The table lists 11 films that contain fluorine together with their ionisation energy, electron affinity and band gap, as calculated with PBE in CP2K.

| crystal | crystal structure | film | ionisation energy (eV) | electron affinity (eV) | band gap (eV) |
|---|---|---|---|---|---|
| CdF2(111) | – | 10 Å, F at the surface | 8.327 | 5.23 | 3.09 |
| Cs2PdI2F4(100) | C2/m | 4.4 Å | 5.290 | 4.52 | 0.77 |
| LiAgF2(110) | I-42d | 9.2 Å | 6.338 | 4.44 | 1.90 |
| SrCa2Cl2F4(110) | – | 10 Å, Cl at the surface | 8.723 | 3.24 | 5.48 |
| K2TiF6(10-10) | P-3m1 | 5.0 Å | 7.141 | 2.48 | 4.66 |
| MgF2(001) | rutile | 6.2 Å | 8.280 | 2.04 | 6.24 |
| CaClF(111) | – | 8 Å, F at the surface | 6.182 | 1.58 | 4.60 |
| KNaY2F8(11-20) | – | 8 Å, Na at the surface | 7.974 | 1.49 | 6.48 |
| SrCa2F6(110) | – | 10 Å, F at the surface | 7.865 | 1.34 | 6.52 |
| BaF2(111) | fluorite | 10.8 Å | 7.218 | 1.11 | 6.11 |
| RbKY2F8(11-20) | – | 8 Å, Rb at the surface | 7.567 | 1.11 | 6.45 |

SrCa2F6(110) comes out on top for band gap with 6.52 eV, while Cs2PdI2F4(100) sits at the bottom with 0.77 eV. On the whole, the electron affinity goes down as the band gap goes up, although some crystals may not fit the trend. Compare KNaY2F8(11-20) with BaF2(111). The band gap is larger for KNaY2F8(11-20) (6.48 eV against 6.11 eV), but the electron affinity of KNaY2F8(11-20) is larger (1.49 eV against 1.11 eV).